### Band gap, mean nearest-neighbour distance and density in a set of crystals that contain rubidium

Below you'll find band gap, mean nearest-neighbour distance and density of 7 crystals that contain rubidium, as calculated with WC in SIESTA 5.4.2.

| crystal | structure | band gap (eV) | mean nearest-neighbour distance (Å) | density (g/cm³) |
|---|---|---|---|---|
| RbO3F | R3m | 2.23 | 1.87 | 2.61 |
| RbNaO | P4/nmm | 0.88 | 2.35 | 3.10 |
| Rb2Cu3S4 | Fmmm | 0.00 | 2.53 | 3.90 |
| RbO | P6_3/mmc | 2.05 | 2.21 | 4.10 |
| RbIO3 | R3m | 1.60 | 2.12 | 4.83 |
| Rb2PdI6 | Fm-3m | 0.00 | 2.97 | 5.15 |
| RbTlO2 | R-3m | 0.87 | 2.47 | 7.91 |

Mostly, the crystals with a larger mean nearest-neighbour distance show a smaller band gap. An exception shows up with RbO, whose mean nearest-neighbour distance of 2.21 Å is larger than that of RbIO3 (2.12 Å). Its band gap, 2.05 eV, is nonetheless larger than the 1.60 eV of RbIO3. For RbO3F the mean nearest-neighbour distance is 1.87 Å, the smallest in the set, whereas Rb2PdI6 reaches 2.97 Å, the largest.